Calculations with RPBE in VASP 6.6.1 provide the density and volume per atom of 9 crystals that contain chlorine, which are set out in the table below.

| crystal | structure | density (g/cm³) | volume per atom (Å³) |
|---|---|---|---|
| CsPbCl3 | cubic perovskite | 3.70 | 40.1 |
| CaCl2 | rutile | 1.98 | 31.0 |
| SrCl2 | fluorite | 2.84 | 30.9 |
| AlCl | rock salt | 1.71 | 30.3 |
| NaCl | rock salt | 1.94 | 25.0 |
| NaCl | CsCl type | 2.10 | 23.2 |
| CuCl | wurtzite | 3.85 | 21.3 |
| LiCl | rock salt | 1.94 | 18.1 |
| Fe3Cl | Fm-3m | 6.06 | 13.9 |

Within this set, Fe3Cl has the highest density, at 6.06 g/cm³, whereas AlCl has the lowest density, at 1.71 g/cm³. No clear relation between the density and the volume per atom emerges from these results. The relation used here is that density equals mean atomic mass over volume per atom, with the result in g/cm³ obtained by multiplying by 1.6605 when mass is in u and volume in Å³.